Crystals of space group I4/mmm that contain oxygen: calculated volume per atom and elastic constant C13

What follows is a table of 12 crystals of space group I4/mmm that contain oxygen with their volume per atom and elastic constant C13, each value calculated with SevenNet-l3i5 in SevenNet 0.13.0.

```
crystal,volume per atom (Å³),C13 (GPa)
Hf2TiN2O,11.1,157
La2ScO2,27.8,19
Ce2CuO4,13.5,54
Mg4CdO5,10.7,101
Na2PbO2,16.3,11
Sr4Sb2O,31.1,24
Zr2TiN2O,11.5,178
Ca5Te4O,29.8,16
TiSn2N2O,13.7,24
Mg3Cu2O5,9.6,130
Mg3In2O5F2,13.5,82
Na2BeO2,13.1,24
```

The volume per atom tends to move opposite to the elastic constant C13, in the sense that crystals whose elastic constant C13 is higher mostly have a smaller volume per atom. Sr4Sb2O and Na2PbO2 go against the trend. With an elastic constant C13 of 24 GPa, Sr4Sb2O lies above Na2PbO2 at 11 GPa, while its volume per atom is larger, at 31.1 Å³ against 16.3 Å³.

Calculations of this kind don't show whether all of these crystals can actually be made, and some of them exist only on paper.